Computed Fermi velocity and mean nearest-neighbour distance for crystals that contain barium

We calculated the Fermi velocity and mean nearest-neighbour distance of 12 crystals that contain barium using r2SCAN as implemented in the unnamed plane-wave code. The table below collects the values.

\begin{tabular}{lrrr}
\hline
crystal & structure & mean Fermi velocity (×10⁵ m/s) & mean nearest-neighbour distance (Å) \\
\hline
BaAlGe & P-6m2 & 4.86 & 2.881 \\
BaSi2 & P6/mmm & 5.86 & 2.749 \\
Ba3Co & Cmmm & 2.76 & 3.005 \\
BaHfZn2 & P4/mmm & 4.75 & 2.991 \\
BaZnGaPt & R3m & 5.91 & 2.759 \\
BaAlGa & P-6m2 & 3.34 & 2.942 \\
BaAlSi & P-6m2 & 4.73 & 2.858 \\
BaNiIr2 & R3m & 1.09 & 2.615 \\
BaSi & Cmcm & 3.11 & 2.957 \\
BaPdAs & P-6m2 & 4.86 & 2.834 \\
BaGe & Cmcm & 3.71 & 3.053 \\
BaZn & CsCl type & 6.33 & 3.534 \\
\hline
\end{tabular}

The highest Fermi velocity belonged to BaZn (6.33 ×10⁵ m/s), the lowest to BaNiIr2 (1.09 ×10⁵ m/s). No clear link between the Fermi velocity and the mean nearest-neighbour distance emerged from these values. Averaged over the 3 crystals that contain zinc, the Fermi velocity came to 5.66 ×10⁵ m/s. For the others it was 3.81 ×10⁵ m/s.